Consider the following 10 crystals of space group P3m1. Their minimum direct gap and lattice parameter a were calculated using CP2K at the PBE+D3(BJ) level, and the results are given in the table.

\begin{tabular}{lrr}
\hline
crystal & minimum direct gap (eV) & a (Å) \\
\hline
Zn2TeS & 0.23 & 4.056 \\
Al2BAs3 & 0.43 & 3.797 \\
Zn8Se3S5 & 1.42 & 3.883 \\
Al2GaSb3 & 0.55 & 4.361 \\
GaTlSeS & 0.25 & 3.876 \\
SrGaSnH & 0.54 & 4.459 \\
SiC & 2.50 & 3.075 \\
Zn2TeSe & 0.49 & 4.163 \\
ZnCdSe2 & 0.66 & 4.157 \\
Zn2SeS & 1.46 & 3.902 \\
\hline
\end{tabular}

The lattice parameter a is largest for SrGaSnH (4.459 Å) and smallest for SiC (3.075 Å). The lattice parameter a does not follow the minimum direct gap in any obvious way here. Of the crystals listed, 3 contain gallium. Their mean lattice parameter a is 4.232 Å, against 3.862 Å for the others.